The density, elastic constant C11, bulk modulus and shear modulus of 6 crystals that contain boron are given below. Each value is a calculated result. The calculations used BLYP in VASP.

| crystal | structure | density (g/cm³) | C11 (GPa) | bulk modulus (GPa) | shear modulus (GPa) |
|---|---|---|---|---|---|
| BP | wurtzite | 2.861 | 382.1 | 148 | 159.98 |
| MoB2 | P6/mmm | 7.118 | 562.6 | 271 | 148.82 |
| WB2 | P6/mmm | 12.327 | 577.4 | 287 | 130.48 |
| LaB6 | Pm-3m | 4.611 | 445.1 | 165 | 125.42 |
| YB6 | Pm-3m | 3.647 | 436.1 | 165 | 77.55 |
| LuB6 | Pm-3m | 5.764 | 423.0 | 167 | 59.94 |

The bulk modulus mostly grows with the density. A few crystals may break this pattern.